We use MACE with MACE-MPA-0 to calculate the longitudinal speed of sound and mean nearest-neighbour distance of 13 crystals of three elements. The table shows the results.

```
crystal,longitudinal speed of sound (km/s),mean nearest-neighbour distance (Å)
CaLiCu4 (Cmmm),4.2,2.5864
MgZnSe2 (P3m1),4.4,2.5304
PdPtAs4 (P-1),4.4,2.4530
TaAl2Ni (Heusler),4.6,2.6431
CuRu2Sn (Heusler),5.0,2.6912
Li5PCl2 (P2/m),5.1,2.4571
Ga2CoNi (P4mm),5.2,2.5050
Al5CoIr (Cm),5.3,2.5335
Zr6CO (P312),5.5,2.2883
ScIn3O6 (Pc),6.3,2.1373
Al8CoNi3 (C2/m),6.5,2.4414
ScPO4 (Cmmm),9.7,1.7673
Ti3CN2 (P2_1/m),10.1,2.1119
```

The longitudinal speed of sound and the mean nearest-neighbour distance mostly move in opposite directions: a higher longitudinal speed of sound usually comes with a smaller mean nearest-neighbour distance. Al5CoIr does not follow this trend. Its longitudinal speed of sound is higher than that of PdPtAs4 (5.3 km/s against 4.4 km/s), but its mean nearest-neighbour distance is larger (2.5335 Å against 2.4530 Å). The highest longitudinal speed of sound we find is that of Ti3CN2, 10.1 km/s, and the lowest longitudinal speed of sound is that of CaLiCu4, 4.2 km/s.